**Crystals of space group C2/m compared by bulk modulus, band gap and lattice parameter c**

The table lists the bulk modulus, band gap and lattice parameter c of 8 crystals of space group C2/m, all calculated with PBEsol in SIESTA.

```
crystal     bulk modulus (GPa)  band gap (eV)   c (Å)
Sc2AlInN4                  204           1.55  5.4912
HfZn3AlGa2                  85           0.00  5.6572
Mg3ZnSe4                    68           1.00  6.6724
HfTiSn2S8                   42           0.00  7.0053
TiO2                       193           2.76  6.5470
Ta2SO4                     129           0.00  5.9569
NaCu3S2                     55           0.36  8.0030
Ca2LaTaO6                  141           3.32  5.7973
```

Sc2AlInN4 has the highest bulk modulus in the table, 204 GPa, and HfTiSn2S8 has the lowest bulk modulus, 42 GPa. Crystals with a higher bulk modulus mostly have a smaller lattice parameter c. Compare TiO2 and HfZn3AlGa2. The bulk modulus of TiO2 is higher, 193 GPa against 85 GPa, but its lattice parameter c is larger: 6.5470 Å against 5.6572 Å. Splitting the table, we find a mean bulk modulus of 154 GPa among the 3 crystals that contain oxygen and 91 GPa among the remaining ones.